**Summary of formation energy, density and volume per atom for crystals that contain selenium**

Calculations with PBE in GPAW gave the formation energy, density and volume per atom listed here for 15 crystals that contain selenium. Unlike the other columns, the mean atomic mass was fixed by the formula alone. Densities from PBE are usually slightly too low, since its volumes are slightly larger than measured.

```
crystal             formation energy (eV/atom)  density (g/cm³)  volume per atom (Å³)  mean atomic mass (u)
ScAgSe2 (I4_1/amd)                       −1.03            5.684                22.697                    78
Sc2Se3 (R-3c)                            −1.67            4.431                24.494                    65
MgPbSeS (P4/mmm)                         −0.77            5.751                24.726                    86
Pb2TeSe (P3m1)                           −0.37            6.307                40.871                   155
RbK3SeO4 (R3m)                           −1.15            2.692                23.695                    38
Ga2In2SeS3 (Pm)                          −0.53            4.543                24.863                    68
Be2CdHgSe4 (P3m1)                        −0.49            5.763                23.299                    81
AgBiSe2 (P3m1)                           −0.16            6.069                32.474                   119
Zn2TeSe (P-4m2)                          −0.57            5.309                26.380                    84
CoCu2SnSe4 (C2)                          −0.24            5.559                23.175                    78
Cd3HgSe3S (Pm)                           −0.53            5.792                28.913                   101
Zn4SeS3 (P3m1)                           −0.79            4.328                20.941                    55
Pb6Te2Se3S (Cm)                          −0.45            7.489                32.657                   147
FeH2SeO5 (C2/c)                          −0.83            3.473                11.520                    24
Cd2HgSeS2 (Imm2)                         −0.50            5.729                27.464                    95
```

- At the top of the range in density stood Pb6Te2Se3S with 7.489 g/cm³, and at the bottom RbK3SeO4 with 2.692 g/cm³.
- On the whole, the mean atomic mass rose with the density, though not in every case.
- ScAgSe2 and Zn2TeSe went against this. ScAgSe2 had the higher density, 5.684 g/cm³ against 5.309 g/cm³, but its mean atomic mass, 78 u, was lower than the 84 u of Zn2TeSe.
- With a volume per atom of 26.380 Å³ against 22.697 Å³, Zn2TeSe ended up less dense than ScAgSe2 despite its heavier atoms.
- A further exception appeared when Be2CdHgSe4 was compared with Cd2HgSeS2. Despite the higher density of Be2CdHgSe4 (5.763 g/cm³, against 5.729 g/cm³ for Cd2HgSeS2), the mean atomic mass of Be2CdHgSe4 came out lower: 81 u for Be2CdHgSe4 and 95 u for Cd2HgSeS2.